### Computed lattice parameter b and refractive index for crystals of space group Pnma that contain bromine

The table lists 6 crystals of space group Pnma that contain bromine with their lattice parameter b and refractive index. All values were calculated with PBEsol in the unnamed code.

```
crystal,b (Å),long-wavelength refractive index
BiBrO,3.87,2.60
CsSnBr3,4.47,2.08
RbPbBr3,4.53,2.03
CsPbBr3,4.55,2.02
PbBr2,4.68,2.51
BaBr2,4.90,1.96
```

The refractive index is highest for BiBrO (2.60) and lowest for BaBr2 (1.96). In general, a higher refractive index goes with a smaller lattice parameter b. PbBr2 and RbPbBr3 go against this. PbBr2 has a higher refractive index (2.51 against 2.03), yet its lattice parameter b is larger (4.68 Å against 4.53 Å).